**Table of defect formation energy and outward shift of the neighbours for point defects in crystals that contain copper**

I computed the defect formation energy and outward shift of the neighbours of 12 point defects in crystals that contain copper at the PET-OMat-S level with UPET 0.3.1, and the table below summarizes the values.

| crystal | crystal structure | defect | defect formation energy (eV) | mean outward shift of neighbours (Å) |
|---|---|---|---|---|
| Na3CuO2 | Ibam | Cu vacancy, cell of 23 atoms | 1.30 | 0.4 |
| CrCuS2 | R3m | Cu-on-S antisite (4-fold site), cell of 28 atoms | 3.83 | 0.1 |
| ZrHfCu2Si4 | P4mm | Si-on-Cu antisite, cell of 32 atoms | 0.49 | 0.0 |
| Ti3Ta3Cu2Ru4 | P-3m1 | Ti vacancy (8-fold site), cell of 35 atoms | 2.29 | 0.0 |
| Al8Cu2PtRu | C222 | Al vacancy (next to 11 Al, 2 Cu, 1 Pt and 1 Ru), cell of 35 atoms | 1.31 | 0.0 |
| AlCoCu2 | R-3m | Al vacancy, cell of 35 atoms | 0.45 | 0.0 |
| Al3CuIrMo3 | P3m1 | Cu-on-Al antisite (next to 3 Al, 3 Cu, 1 Ir and 4 Mo), cell of 32 atoms | 0.91 | 0.0 |
| Al3Ni2Cu | Cmmm | Cu vacancy, cell of 23 atoms | 0.32 | 0.0 |
| Hf2Al3Cu | R-3m | Cu-on-Al antisite, cell of 24 atoms | 0.54 | -0.1 |
| In3Cu8Ag | R3m | In vacancy (next to 1 Ag, 12 Cu and 3 In), cell of 35 atoms | 1.19 | -0.1 |
| Be3Cu | C2/m | Cu vacancy, cell of 23 atoms | 1.36 | -0.1 |
| Co2Cu2SbAs | P4mm | Cu-on-Sb antisite, cell of 24 atoms | 1.23 | -0.1 |

The lowest defect formation energy in this set is that of the Cu vacancy in Al3Ni2Cu (0.32 eV), and the highest is that of the Cu-on-S antisite in CrCuS2 (3.83 eV). The outward shift of the neighbours and the defect formation energy do not appear to be related in any clear way here. The 5 crystals that contain aluminium have a mean defect formation energy of 0.71 eV, compared with 1.67 eV for the others. The defect energies are for neutral defects, taking the pure elements as the source and sink of exchanged atoms.